**Crystals of space group P4/mmm that contain oxygen: densities of states near the Fermi level**

Ran 10 crystals of space group P4/mmm that contain oxygen in VASP with r2SCAN. The table lists the resulting densities of states near the Fermi level. Geometry came from an earlier relaxation with PBE, not with the method used here. Mean atomic mass was taken from the chemical formula. No calculation involved.

| crystal | mean atomic mass (u) | DOS within 0.2 eV of the Fermi level (states/eV per atom) |
|---|---|---|
| CdHgO2 | 86.2 | 0.14 |
| YPbPO | 85.8 | 0.17 |
| NbFePb2O6 | 65.9 | 0.10 |
| TiZnBi2O6 | 62.7 | 0.05 |
| Ba2HfVO6 | 60.0 | 0.20 |
| La2TiRuO6 | 52.3 | 0.22 |
| Ba2VMoO6 | 51.8 | 0.29 |
| LaLuTi2O6 | 50.6 | 0.41 |
| CuScO2 | 35.1 | 0.30 |
| MoSeO6 | 33.9 | 0.47 |

Where the mean atomic mass is higher, the density of states near the Fermi level is mostly lower. Compare CdHgO2 and TiZnBi2O6. CdHgO2 has the higher mean atomic mass, 86.2 u against 62.7 u. But its density of states near the Fermi level is higher, 0.14 states/eV per atom against 0.05 states/eV per atom. For density of states near the Fermi level, MoSeO6 is at the top with 0.47 states/eV per atom and TiZnBi2O6 at the bottom with 0.05 states/eV per atom.